The 19 crystals of space group Pc in the table are listed with their band gaps. These were obtained from calculations with PBE in GPAW. The geometries come from an earlier relaxation with PBEsol. The mean atomic mass comes from the formula alone, not from the calculations.

| crystal | band gap (eV) | mean atomic mass (u) |
|---|---|---|
| Na2BeSiO4 | 4.68 | 18 |
| TiVO4 | 0.00 | 27 |
| SiGeO4 | 4.32 | 27 |
| TiNbO4 | 0.00 | 34 |
| NbVO4 | 0.00 | 35 |
| Nb2AsPO8 | 2.36 | 35 |
| BeAg2SiO4 | 1.05 | 40 |
| ScTaO4 | 3.03 | 48 |
| HfTiO4 | 2.96 | 48 |
| AlGaIn4N6 | 0.18 | 53 |
| Pd2SeS3 | 0.00 | 65 |
| HfWO4 | 0.00 | 71 |
| Ru2SnSeS2 | 0.00 | 77 |
| CaZrAu2S4 | 1.18 | 82 |
| CaZrHg2S4 | 0.99 | 83 |
| TaNbP2 | 0.00 | 84 |
| ZrHfSe4 | 0.32 | 98 |
| PdPtBr4 | 1.05 | 104 |
| PdPtI4 | 0.69 | 135 |

For the 3 crystals that contain silicon, the band gap averages 3.35 eV, compared with 0.80 eV for all others. Sorting by the band gap does not give any clear pattern in the mean atomic mass.